# Computed work function and density of states near the Fermi level across a set of films that contain titanium

All values of work function and density of states near the Fermi level in this table come from PBE calculations performed with VASP 6.6.1 on 10 films that contain titanium. All crystal structures were relaxed beforehand with PBEsol.

```
crystal,crystal structure,film,work function (eV),DOS within 0.2 eV of the Fermi level (states/eV per atom)
ZrTiSi2(010),Pmc2_1,15.4 Å,3.734,0.632
TiZn3(111),Cu3Au type,8.9 Å,4.036,0.860
Ti2AlMo(110),Heusler,8.9 Å,4.391,1.030
HfTiNbN3(010),Imm2,4.4 Å,2.777,0.514
TiB(010),Pnma,6.1 Å,3.866,0.672
TiGe2(100),Fddd,5.0 Å,3.936,0.727
HfTi2CN2(010),Imm2,6.5 Å,2.987,0.353
TiS(11-20),WC type,8.1 Å,3.580,0.920
Ti2SiGe(100),C2/m,4.3 Å,3.642,0.534
Ti3In(0001),–,"7 Å, In at the surface",4.182,2.225
```

There is a general tendency for the density of states near the Fermi level to be higher where the work function is larger. An exception is TiB(010): its work function (3.866 eV) is larger than that of TiS(11-20) (3.580 eV), yet its density of states near the Fermi level, 0.672 states/eV per atom, is lower than that of TiS(11-20) (0.920 states/eV per atom). Across the table, the work function ranges from 2.777 eV for HfTiNbN3(010) to 4.391 eV for Ti2AlMo(110).